**Calculated minimum optical phonon frequency and bulk modulus for crystals that contain carbon**

Listed below are the minimum optical phonon frequency and bulk modulus of 14 crystals that contain carbon. The values were calculated with VASP at the PBEsol level.

| crystal | structure | min. optical phonon at Γ (cm⁻¹) | bulk modulus (GPa) |
|---|---|---|---|
| Si4GeC5 | I-4 | 276.88 | 213.9 |
| V2GaC | R-3m | 131.68 | 182.3 |
| In2CS | P3m1 | 64.03 | 73.2 |
| Ti2VC3 | I4/mmm | 258.10 | 284.6 |
| AlCo3C | Pm-3m | 188.24 | 256.7 |
| ZrVC2 | P-6m2 | 270.99 | 204.6 |
| BaAl2C2 | P-3m1 | 90.59 | 111.2 |
| TaMoC2 | Imm2 | 202.48 | 336.8 |
| Si3C | P-3m1 | 90.80 | 110.2 |
| Hf2GaC | R-3m | 117.53 | 149.4 |
| Hf2TaC3 | I4/mmm | 139.78 | 285.1 |
| Si7C | I-42m | 156.67 | 113.8 |
| HfTi2C2N | I4mm | 182.07 | 266.8 |
| TiSnC2 | P-4m2 | 162.62 | 149.0 |

As a general tendency, crystals whose bulk modulus is higher also have a higher minimum optical phonon frequency. An exception is provided by Hf2TaC3 and ZrVC2: Hf2TaC3 has the higher bulk modulus (285.1 GPa against 204.6 GPa), yet its minimum optical phonon frequency is lower (139.78 cm⁻¹ against 270.99 cm⁻¹). Although the bulk moduli of Ti2VC3 and Hf2TaC3 are almost equal, at 284.6 GPa and 285.1 GPa, their minimum optical phonon frequencies differ markedly, at 258.10 cm⁻¹ and 139.78 cm⁻¹. The highest minimum optical phonon frequency is found for Si4GeC5 (276.88 cm⁻¹), the lowest for In2CS (64.03 cm⁻¹).